Calculations with LDA in GPAW were carried out for 11 films that contain magnesium, and the resulting ionisation energy, electron affinity and band gap are collected below. All calculations were performed on structures relaxed with r2SCAN.

| crystal | crystal structure | film | ionisation energy (eV) | electron affinity (eV) | band gap (eV) |
|---|---|---|---|---|---|
| MgC2(001) | I4/mmm | 14.1 Å | 6.99 | 5.0 | 2.0 |
| MgZn2CdS4(010) | Cm | 3.9 Å | 6.58 | 3.6 | 3.0 |
| MgSiO3(001) | C2/c | 4.9 Å | 6.05 | 2.7 | 3.4 |
| MgO(11-20) | wurtzite | 16.5 Å | 6.00 | 2.9 | 3.1 |
| MgS(001) | rock salt | 10.4 Å | 5.94 | 3.2 | 2.7 |
| MgZnTe2(11-20) | P3m1 | 8.8 Å | 5.80 | 3.7 | 2.1 |
| MgZn2Te3(11-20) | P3m1 | 6.5 Å | 5.59 | 3.8 | 1.8 |
| MgGeO2(001) | Pnma | 15.1 Å | 5.52 | 4.0 | 1.5 |
| Mg2SeS(100) | Pmmn | 7.5 Å | 5.49 | 4.1 | 1.4 |
| MgPbTeSe(11-20) | R3m | 4.3 Å | 5.39 | 3.6 | 1.8 |
| Mg2Si(111) | antifluorite | 11.0 Å | 3.52 | 3.0 | 0.5 |

A general tendency is seen: as the ionisation energy becomes higher, the band gap mostly becomes larger too. An exception is seen for MgC2(001) and MgO(11-20): MgC2(001) has the higher ionisation energy of the two (6.99 eV against 6.00 eV), yet its band gap is smaller (2.0 eV against 3.1 eV). At the ends of the range of the ionisation energy stand MgC2(001) (6.99 eV) and Mg2Si(111) (3.52 eV).